This table collects calculated minimum direct gap and mean nearest-neighbour distance for 9 crystals that contain silicon. The calculations were carried out in VASP 6.6.1 with mBEEF.

| crystal | structure | minimum direct gap (eV) | mean nearest-neighbour distance (Å) |
|---|---|---|---|
| SiO2 | rutile | 6.59 | 1.754 |
| SiGe3 | P-4m2 | 1.18 | 2.417 |
| Si7Sn | R3m | 0.88 | 2.369 |
| CdSiAs2 | I-42d | 1.17 | 2.434 |
| TiSiO4 | I-4m2 | 2.85 | 1.791 |
| MgCu2SiS4 | I-42m | 2.36 | 2.219 |
| CaSiAsP | I2_12_12_1 | 2.05 | 2.428 |
| MgSiAs2 | I-42d | 1.82 | 2.419 |
| ZrSiO4 | F-43m | 5.16 | 1.669 |

Looking at the minimum direct gap, the two ends of the range are SiO2 at 6.59 eV and Si7Sn at 0.88 eV. Crystals whose minimum direct gap is larger mostly turn out to have a smaller mean nearest-neighbour distance. CaSiAsP goes against this. Its minimum direct gap is larger than that of Si7Sn (2.05 eV against 0.88 eV), yet its mean nearest-neighbour distance is larger (2.428 Å against 2.369 Å). For the 3 crystals that contain oxygen, the average minimum direct gap comes to 4.87 eV, against 1.58 eV for the remaining crystals.